**Formation energy, density and volume per atom of crystals of space group Pmn2_1**

Calculations with PBE in VASP supplied the formation energy, density and volume per atom shown for the 13 crystals of space group Pmn2_1 in this table. No calculation lies behind the mean atomic mass, which is determined by the composition given in the formula.

| crystal | formation energy (eV/atom) | density (g/cm³) | mean atomic mass (u) | volume per atom (Å³) |
|---|---|---|---|---|
| TaVO5 | -2.54 | 5.548 | 44.6 | 13.33 |
| NbAsO4 | -1.97 | 3.742 | 38.6 | 17.15 |
| ScAlN2 | -1.49 | 3.394 | 25.0 | 12.23 |
| ZrIrSi2 | -0.72 | 9.008 | 84.9 | 15.65 |
| HfPtGe2 | -0.50 | 11.816 | 129.7 | 18.23 |
| MnFeB2 | -0.45 | 6.738 | 33.1 | 8.16 |
| Co2SiGe | -0.35 | 7.310 | 54.6 | 12.41 |
| RuSbAs | -0.28 | 8.470 | 99.3 | 19.46 |
| AlGaInSbAs2 | -0.24 | 4.820 | 80.5 | 27.74 |
| AlInSbAs | -0.23 | 4.780 | 84.6 | 29.39 |
| In2SbAs | -0.17 | 5.371 | 106.6 | 32.95 |
| InCu2Sb | 0.06 | 7.953 | 90.9 | 18.98 |
| In2AsN | 0.10 | 6.064 | 79.6 | 21.81 |

At 32.95 Å³, the volume per atom of In2SbAs is the largest listed, whereas that of MnFeB2, at 8.16 Å³, is the smallest. The formation energy and the volume per atom move largely in step, and a larger volume per atom is found mostly among the crystals whose formation energy is higher. Compare MnFeB2 with NbAsO4. The former has the higher formation energy, -0.45 eV/atom against -1.97 eV/atom, but its volume per atom is smaller, 8.16 Å³ against 17.15 Å³. Averaged over the 5 crystals that contain indium, the volume per atom is 26.17 Å³, against 14.58 Å³ for the rest.